### Ionisation energy and electron affinity of films that contain gallium

The table lists 7 films that contain gallium. For each, it gives the ionisation energy and electron affinity. All values were calculated with PBEsol+D3(BJ) in SIESTA 5.4.2. Before these calculations, the structures were relaxed. The method for that step was PBE.

```json
[
  {"crystal": "GaIn3N4(010)", "crystal structure": "Cm", "film": "7.0 Å", "ionisation energy (eV)": 5.40, "electron affinity (eV)": 4.68},
  {"crystal": "Al3GaAs3P(010)", "crystal structure": "Cm", "film": "6.0 Å", "ionisation energy (eV)": 5.31, "electron affinity (eV)": 4.99},
  {"crystal": "GaInP2(11-20)", "crystal structure": "R3m", "film": "6.1 Å", "ionisation energy (eV)": 5.23, "electron affinity (eV)": 4.65},
  {"crystal": "GaInAsP(11-20)", "crystal structure": "R3m", "film": "10.4 Å", "ionisation energy (eV)": 5.00, "electron affinity (eV)": 4.01},
  {"crystal": "Al3Ga2Sb4As(11-20)", "crystal structure": "R3m", "film": "6.5 Å", "ionisation energy (eV)": 4.80, "electron affinity (eV)": 4.66},
  {"crystal": "Ga3Sb2As(010)", "crystal structure": "Imm2", "film": "6.4 Å", "ionisation energy (eV)": 4.76, "electron affinity (eV)": 4.56},
  {"crystal": "GaIn2SbAs2(010)", "crystal structure": "Imm2", "film": "19.6 Å", "ionisation energy (eV)": 4.50, "electron affinity (eV)": 4.23}
]
```

The top value of the electron affinity belongs to Al3GaAs3P(010): 4.99 eV. The bottom value belongs to GaInAsP(11-20): 4.01 eV. A higher ionisation energy mostly goes with a larger electron affinity. The link is not strict. GaInAsP(11-20) and Ga3Sb2As(010) break this trend. GaInAsP(11-20) has the higher ionisation energy of the two, 5.00 eV against 4.76 eV. Yet its electron affinity is smaller: 4.01 eV against 4.56 eV. 4 of the crystals contain indium. Their mean electron affinity is 4.39 eV. For the others it is 4.74 eV.